### Crystals of three elements: density of states near the Fermi level and volume per atom

We start with a table of 12 crystals of three elements. Its columns show the density of states near the Fermi level and volume per atom, each calculated with SIESTA at the PBE level.

```
crystal,DOS within 0.2 eV of the Fermi level (states/eV per atom),volume per atom (Å³)
RbB3C5 (Amm2),0.2,15.49
LaNi2Si2 (I4/mmm),0.8,16.48
CrWN2 (Pmm2),0.6,9.36
HfNbC2 (R-3m),0.3,11.90
Ga3Bi2P (Imm2),0.1,29.19
Ti2CO (R-3m),0.4,10.18
Al5RuW2 (P4/mmm),0.6,15.16
CoAgBr2 (R3m),0.6,25.11
TiMoC2 (P-3m1),0.5,10.77
YIrC2 (Amm2),0.2,13.67
Li2GaAu (F-43m),0.3,15.20
Al2TeN (R-3m),0.3,16.24
```

The largest volume per atom in this table is that of Ga3Bi2P, 29.19 Å³, while the smallest is that of CrWN2, 9.36 Å³. Knowing the density of states near the Fermi level of a crystal in this table tells us little about its volume per atom. Splitting the table in two is useful here: the 5 crystals that contain carbon average 12.40 Å³ in volume per atom, and the others average 18.11 Å³. Keep in mind that volumes from PBE tend to be a little larger than measured, which makes the densities slightly too low.